Table of electron affinity, minimum direct gap and ionisation energy for films that contain aluminium

Listed here are 9 films that contain aluminium together with their electron affinity, minimum direct gap and ionisation energy, as calculated in GPAW at the PBE0@PBE level. These calculations start from structures that had already been relaxed with PBEsol.

<table>
<tr><th>crystal</th><th>crystal structure</th><th>film</th><th>electron affinity (eV)</th><th>minimum direct gap (eV)</th><th>ionisation energy (eV)</th></tr>
<tr><td>Al2O3(11-20)</td><td>R-3c</td><td>4.8 Å</td><td>2.947</td><td>5.48</td><td>8.43</td></tr>
<tr><td>AlGaB2N4(010)</td><td>Cm</td><td>5.7 Å</td><td>2.154</td><td>4.47</td><td>6.63</td></tr>
<tr><td>AlP(10-10)</td><td>wurtzite</td><td>10.0 Å</td><td>3.313</td><td>3.38</td><td>6.54</td></tr>
<tr><td>Al2In2As3P(010)</td><td>Cm</td><td>8.2 Å</td><td>3.481</td><td>2.76</td><td>5.95</td></tr>
<tr><td>AlInAs2(11-20)</td><td>R3m</td><td>10.4 Å</td><td>3.762</td><td>2.36</td><td>5.81</td></tr>
<tr><td>AlGaIn3As5(010)</td><td>Cm</td><td>6.3 Å</td><td>4.206</td><td>1.71</td><td>5.71</td></tr>
<tr><td>AlGa2N3(010)</td><td>Immm</td><td>6.2 Å</td><td>3.290</td><td>2.83</td><td>5.62</td></tr>
<tr><td>AlIn2Sb3(11-20)</td><td>P3m1</td><td>6.8 Å</td><td>4.114</td><td>1.64</td><td>5.33</td></tr>
<tr><td>Al3In2N5(001)</td><td>–</td><td>10 Å, In at the surface</td><td>1.175</td><td>3.13</td><td>3.06</td></tr>
</table>

On the whole, the electron affinity tends to be smaller where the minimum direct gap is larger. The tendency does not hold for Al2O3(11-20) and Al3In2N5(001). Although Al2O3(11-20) has a larger minimum direct gap (5.48 eV, against 3.13 eV for Al3In2N5(001)), its electron affinity of 2.947 eV is larger than the 1.175 eV of Al3In2N5(001). The electron affinity is largest for AlGaIn3As5(010), at 4.206 eV, and smallest for Al3In2N5(001), at 1.175 eV.